Surface energy and work function of films that contain phosphorus

For 13 films that contain phosphorus, we collect here the surface energy and work function as obtained from PBEsol calculations carried out in GPAW 26.7.0.

```
crystal,crystal structure,film,surface energy (J/m²),work function (eV)
Na3P(10-10),P6_3/mmc,17.1 Å,0.82,3.028
Ca4SbPO(100),I4mm,11.3 Å,0.89,3.061
NbP(110),I4_1md,10.6 Å,2.52,3.951
BaIr2P2(101),I4/mmm,7.5 Å,0.98,3.958
As3P(10-11),R-3m,10.8 Å,0.34,4.550
TiWAsP(010),Imm2,8.3 Å,2.40,4.563
Ta2AsP(010),Imm2,5.1 Å,2.91,4.595
Ru2AsP(010),Pmn2_1,5.6 Å,2.14,4.645
TaP(110),I4_1md,4.7 Å,2.33,4.671
TaNbAsP(010),Imm2,6.8 Å,2.72,4.733
AlB2AsP2(010),Imm2,6.9 Å,1.10,4.831
In2BAsP2(100),I-4m2,5.7 Å,0.61,4.842
RuP(100),Pnma,11.0 Å,2.49,5.021
```

At one end of the range stands Ta2AsP(010), with a surface energy of 2.91 J/m², and at the other As3P(10-11), with 0.34 J/m². Within this table, the surface energy and the work function show no clear relation to each other. With surface energies of 2.52 J/m² and 2.49 J/m², NbP(110) and RuP(100) are almost alike in this respect, but their work functions, 3.951 eV and 5.021 eV, are clearly apart.